# Calculated bulk modulus, density, elastic constant C33 and elastic constant C13 of crystals that contain oxygen

Calculations with r2SCAN in the unnamed plane-wave code provided the bulk modulus, density, elastic constant C33 and elastic constant C13 for the 7 crystals that contain oxygen in the following table.

```
crystal	structure	bulk modulus (GPa)	density (g/cm³)	C33 (GPa)	C13 (GPa)
ScZnAlO4	R3m	192	4.430	315.15	134.2
HfNiO3	R-3	182	8.432	250.26	111.6
LiNbO3	R3c	117	4.640	240.80	68.9
MgZnHgO3	P3m1	117	6.987	240.14	85.5
Ca2Ti2O5	P4/mmm	156	3.905	196.07	71.9
GaIn3O6	R-3	146	6.839	181.03	79.1
KNa2AgO2	I4mm	43	3.428	69.36	35.7
```

Where the elastic constant C13 is higher, the bulk modulus is in most cases higher too. This does not hold for MgZnHgO3 and Ca2Ti2O5. The elastic constant C13 of MgZnHgO3 is higher (85.5 GPa against 71.9 GPa), while its bulk modulus is lower (117 GPa against 156 GPa). At 192 GPa, the bulk modulus of ScZnAlO4 is the highest in the table, while KNa2AgO2 has the lowest, 43 GPa.